For 7 crystals that contain oxygen, maximum atomic spin moments were calculated with r2SCAN+rVV10 using VASP and are tabulated below. The structures used here were relaxed with LDA in advance. The mean atomic mass column comes from the formula alone. The calculations leave open whether every crystal here can be made. Some exist only on paper.

| crystal | max. spin moment of an atom (μB) | mean atomic mass (u) |
|---|---|---|
| TiNbO4 (P-4m2) | 0.51 | 34.13 |
| BaCaVO4 (I4mm) | 0.96 | 41.76 |
| NbVO4 (Pmn2_1) | 1.56 | 34.64 |
| TaNbV2O8 (Pm) | 1.69 | 41.98 |
| TaVO4 (Pmn2_1) | 1.78 | 49.31 |
| TiMnPb2O6 (P4/mmm) | 2.77 | 61.32 |
| GdScO3 (P3m1) | 6.74 | 50.04 |

Where the mean atomic mass is higher, the maximum atomic spin moment is mostly larger as well. BaCaVO4 is an exception: its mean atomic mass is higher than that of NbVO4 (41.76 u against 34.64 u), yet its maximum atomic spin moment is smaller (0.96 μB against 1.56 μB). The maximum atomic spin moment is largest for GdScO3 (6.74 μB) and smallest for TiNbO4 (0.51 μB). Although TaVO4 and GdScO3 have almost equal mean atomic mass (49.31 u, 50.04 u), the maximum atomic spin moment is 1.78 μB for TaVO4 and 6.74 μB for GdScO3. The 4 crystals that contain vanadium have a mean maximum atomic spin moment of 1.50 μB, the others one of 3.34 μB.